The table holds calculated lattice parameter a, band gap and density. It covers 8 crystals of space group I-43m. The method is PBEsol, and the program is Quantum ESPRESSO.

```
crystal    a (Å)  band gap (eV)  density (g/cm³)
Ca4Al6O13   8.79           3.96            2.590
Sr4Al6O13   9.06           3.39            3.220
Na3SbO3     9.51           3.04            3.691
Na3TaS4     7.08           2.13            3.532
VTl3S4      7.43           1.86            6.415
Li3SbS4     6.74           1.67            2.939
Na3AsS4     7.00           1.35            2.635
Na3PSe4     7.24           0.99            3.634
```

The band gap ranges from 0.99 eV for Na3PSe4 to 3.96 eV for Ca4Al6O13. A larger lattice parameter a tends to go with a larger band gap. Na3SbO3 and Ca4Al6O13 are one exception to this. The lattice parameter a of Na3SbO3 is larger (9.51 Å against 8.79 Å). Its band gap is smaller (3.04 eV against 3.96 eV). For the 3 crystals that contain oxygen, the band gap averages 3.46 eV. For all others it averages 1.60 eV.

PBEsol tends to give band gaps below the measured values.